## The minimum direct gap, electron affinity and ionisation energy of films with (100) faces that contain phosphorus as calculated

Here we gather the calculated minimum direct gap, electron affinity and ionisation energy of 7 films with (100) faces that contain phosphorus. Every value was obtained with HSE06@PBE using GPAW. It should be kept in mind that the geometries come from a prior relaxation with LDA.

```
crystal,crystal structure,film,minimum direct gap (eV),electron affinity (eV),ionisation energy (eV)
B3PN2(100),Imm2,8.3 Å,3.0,3.9,6.6
Al3AsP2(100),Imm2,3.9 Å,3.2,3.4,6.4
Al3As2P(100),I-4m2,3.9 Å,2.9,3.5,6.2
GaAlP2(100),P-4m2,9.6 Å,2.0,4.4,6.0
GaIn2P3(100),Imm2,4.0 Å,2.6,3.4,5.8
Ga3AsP2(100),I-4m2,7.7 Å,2.3,3.8,5.6
In3AsP2(100),Imm2,6.3 Å,1.5,4.4,5.4
```

Of all the crystals in the table, Al3AsP2(100) has the largest minimum direct gap, at 3.2 eV, whereas In3AsP2(100) has the smallest minimum direct gap, at 1.5 eV. If we order the crystals by minimum direct gap, we see that those with a larger minimum direct gap mostly also have a higher ionisation energy, though not in every case. Compare Al3AsP2(100) with B3PN2(100): Al3AsP2(100) has the larger minimum direct gap, 3.2 eV against 3.0 eV, while its ionisation energy of 6.4 eV is lower than the 6.6 eV of B3PN2(100).